Computed formation energy, volume per atom and density of crystals of space group R3m that contain phosphorus

Below are 14 crystals of space group R3m that contain phosphorus. Their formation energy, volume per atom and density come from calculations with SevenNet-l3i5, run in SevenNet.

| crystal | formation energy (eV/atom) | volume per atom (Å³) | density (g/cm³) |
|---|---|---|---|
| Ca3AsPO8 | -2.54 | 12.5 | 3.62 |
| Al4AsP3 | -0.61 | 21.4 | 2.67 |
| Zn2AlInP2S2 | -0.59 | 22.1 | 3.75 |
| Al5As3P2 | -0.56 | 22.3 | 3.14 |
| In2Pd3PCl | -0.49 | 19.4 | 7.54 |
| Cd2PCl | -0.42 | 29.6 | 4.08 |
| Al3In2As3P2 | -0.40 | 24.7 | 4.01 |
| Ga5As3P2 | -0.37 | 22.4 | 4.70 |
| Al3Ga2Sb2P3 | -0.33 | 24.1 | 3.84 |
| Al3GaSb2P2 | -0.30 | 25.3 | 3.75 |
| Ga4SbAs2P | -0.28 | 24.3 | 4.97 |
| In5As3P2 | -0.23 | 28.4 | 5.04 |
| In4SbAsP2 | -0.17 | 29.6 | 5.03 |
| In2SbP | -0.13 | 31.6 | 5.02 |

The formation energy and the volume per atom tend to move together. A crystal with a higher formation energy usually has a larger volume per atom as well. Not every pair fits. Compare Ga4SbAs2P (formation energy -0.28 eV/atom, volume per atom 24.3 Å³) with Cd2PCl (formation energy -0.42 eV/atom, volume per atom 29.6 Å³). The formation energy is higher for Ga4SbAs2P, and yet the volume per atom is smaller.

For the volume per atom, a mean of 27.0 Å³ holds for the 5 crystals that contain antimony, and a mean of 22.5 Å³ for the others. Down the group, the volume per atom increases at every step: Al5As3P2 22.3 Å³, Ga5As3P2 22.4 Å³, In5As3P2 28.4 Å³. In2SbP has the largest volume per atom in the table, 31.6 Å³. At the other end, Ca3AsPO8 has the smallest volume per atom, 12.5 Å³.